In the following table you will find 7 crystals that contain platinum together with their maximum atomic spin moment and degree of spin polarisation near the Fermi level. All of these numbers were calculated with r2SCAN in VASP 6.6.1. Before these calculations, I relaxed the crystal structures with LDA.

```
crystal	structure	max. spin moment of an atom (μB)	degree of spin polarisation (%)
FePd3Pt4	P-4m2	3.4	21.4
Fe5Ni2Pt3	P2/m	3.0	45.4
NiPt	R-3m	0.9	48.9
Fe3Co4Pt	I4/mmm	3.1	51.3
Fe3Pd4Pt	I4/mmm	3.4	64.6
TaMnAlPt	F-43m	1.0	67.4
Fe4CoNiPt2	R3m	3.1	70.0
```

The degree of spin polarisation near the Fermi level ranges from 21.4 % for FePd3Pt4 to 70.0 % for Fe4CoNiPt2. Knowing the maximum atomic spin moment of a crystal in this table tells me little about its degree of spin polarisation near the Fermi level.